Calculated with PBE in Quantum ESPRESSO 7.5, the degree of spin polarisation near the Fermi level and maximum atomic spin moment of 7 crystals that contain oxygen are collected in the table below. The column for mean atomic mass is derived from the formula alone.

```
crystal	structure	mean atomic mass (u)	degree of spin polarisation (%)	max. spin moment of an atom (μB)
VBO3	R-3c	21.9	100.0	1.60
Ca2VSbO6	I4/m	34.9	99.8	1.45
Fe2SnPbO6	P4/mmm	53.4	6.8	2.80
CaTaFePbO6	F-43m	58.0	100.0	0.85
La2RuBiO6	R3	68.4	98.9	0.61
CoPb2TeO6	Fm-3m	69.7	97.8	2.48
FePb2O3	Immm	86.4	53.8	2.64
```

Where the degree of spin polarisation near the Fermi level is higher, the maximum atomic spin moment tends to be smaller. VBO3 and La2RuBiO6 go against this tendency. The degree of spin polarisation near the Fermi level of VBO3 is higher (100.0 % against 98.9 %), but its maximum atomic spin moment is larger (1.60 μB against 0.61 μB). Of the crystals in the table, 4 contain lead. Their mean maximum atomic spin moment is 2.19 μB, while the remaining ones average 1.22 μB.